I calculated the band gap, ionisation energy and electron affinity of 14 films that contain sulfur with PBEsol, running GPAW 26.7.0, and set out the values in the table below. The geometries come from an earlier relaxation with PBE.

```
crystal         crystal structure                     film  band gap (eV)  ionisation energy (eV)  electron affinity (eV)
Ba2S3(110)                 I4_1md                    8.6 Å            2.1                     4.2                     2.1
MgS(001)                rock salt                   15.7 Å            2.7                     5.5                     2.8
PbS(001)                rock salt                    6.0 Å            1.6                     4.6                     3.0
Zn3Se2S(11-20)               P3m1                    8.0 Å            2.0                     5.9                     3.9
Zn4SeS3(10-10)                  –  13 Å, Se at the surface            1.7                     5.6                     3.9
Pb3SeS2(100)                 C2/m                   19.3 Å            0.4                     4.4                     4.0
ZnCdSeS(11-20)               P3m1                    6.1 Å            1.9                     6.0                     4.0
Zn2Cd3S5(010)                  Cm                    6.0 Å            1.9                     6.0                     4.1
MnCdS2(100)                Pmn2_1                    6.1 Å            0.6                     4.9                     4.3
Cd3TeSeS(010)                Imm2                   11.1 Å            1.0                     5.4                     4.5
PtS(101)                 P4_2/mmc                   12.2 Å            0.3                     5.4                     5.1
In2S3(0001)                  R-3c                    8.9 Å            1.7                     6.8                     5.1
AuPS4(100)                    I-4                   16.4 Å            0.2                     5.4                     5.2
LiNbS3(11-20)                 R3c                   12.6 Å            0.9                     6.1                     5.2
```

- I find that electron affinity and band gap tend to move in opposite directions: where the electron affinity is larger, the band gap is usually smaller.
- Consider In2S3(0001) and Pb3SeS2(100). The electron affinity is 5.1 eV for In2S3(0001) and 4.0 eV for Pb3SeS2(100), so In2S3(0001) has the larger electron affinity. Its band gap, however, is larger: 1.7 eV, as against 0.4 eV.
- Although the electron affinity of In2S3(0001) (5.1 eV) is close to that of AuPS4(100) (5.2 eV), their band gaps differ markedly, at 1.7 eV and 0.2 eV.